The values in the table come from r2SCAN+D3(BJ)-ATM calculations in the unnamed plane-wave code and give the maximum zone-centre phonon frequencies without LO shift of 12 crystals that contain molybdenum. Unlike the other values, the mean atomic mass follows from the formula and requires no calculation.

```
crystal	max. phonon at Γ, no LO shift (cm⁻¹)	mean atomic mass (u)
WMoSe4 (Pmmn)	343.46	99.3
Mo4Te3Se5 (Pm)	335.77	96.8
WMoSeS3 (P3m1)	448.30	75.8
TaMoS4 (P-6m2)	454.49	67.5
WMoS4 (P-6m2)	472.95	68.0
MoTeSe (R3m)	322.94	100.8
MoS2 (P6_3/mmc)	474.20	53.4
NbReMoS6 (Cm)	454.04	63.0
WMoSe2S2 (P-6m2)	428.97	83.6
NbMoS4 (P-6m2)	452.44	52.8
WMo3S8 (Cm)	473.24	60.7
WMoSe4 (P-6m2)	354.72	99.3
```

The maximum zone-centre phonon frequency without LO shift ranges from 322.94 cm⁻¹ for MoTeSe to 474.20 cm⁻¹ for MoS2. On the whole, the mean atomic mass falls as the maximum zone-centre phonon frequency without LO shift rises, with some exceptions. An exception is WMoS4: its maximum zone-centre phonon frequency without LO shift of 472.95 cm⁻¹ is higher than that of NbMoS4 (452.44 cm⁻¹), while its mean atomic mass of 68.0 u is higher than that of NbMoS4 (52.8 u).